Calculated values of formation energy and band gap follow for 15 crystals that contain cadmium. Method: PBE. Program: GPAW 26.7.0.

\begin{tabular}{lrrr}
\hline
crystal & structure & formation energy (eV/atom) & band gap (eV) \\
\hline
LiCd5Ag6Sn4 & Fmm2 & -0.02 & 0.0 \\
MnCd3 & P4/mmm & 0.17 & 0.0 \\
Cd6Se5S & P2/m & -0.48 & 0.0 \\
ZrCdCu2 & Heusler & -0.18 & 0.0 \\
Na2CdPb & F-43m & -0.17 & 0.0 \\
BaCd2BiSb & P3m1 & -0.49 & 0.0 \\
MgZn2Cd2Se5 & C2/m & -0.58 & 0.0 \\
CdPbTe2 & C2/m & -0.33 & 0.0 \\
MnCdSe2 & P3m1 & -0.48 & 0.1 \\
BaMgCdTeO6 & F-43m & -1.72 & 0.2 \\
Cd5HgTe3S3 & Pm & -0.46 & 0.2 \\
Zn2Cd2Se3S & Pm & -0.67 & 0.9 \\
Zn2CdHgS4 & P-42m & -0.61 & 0.9 \\
Mg3Cd3Te5S & P31m & -0.73 & 1.3 \\
Cs2CdPbBr6 & P4/mmm & -1.37 & 1.4 \\
\hline
\end{tabular}

MnCd3 has the highest formation energy in the table, at 0.17 eV/atom. BaMgCdTeO6 has the lowest, at −1.72 eV/atom. Crystals with a higher formation energy mostly have a smaller band gap. The trend fails for Cd5HgTe3S3 and MgZn2Cd2Se5. Of the two, Cd5HgTe3S3 has the higher formation energy, at −0.46 eV/atom against −0.58 eV/atom. Yet its band gap of 0.2 eV is larger than the 0.0 eV of MgZn2Cd2Se5. Grouped by whether they contain magnesium: mean formation energy is −1.01 eV/atom for the 3 that do and −0.42 eV/atom for those that do not. As a rule, PBE underestimates band gaps compared with measurement.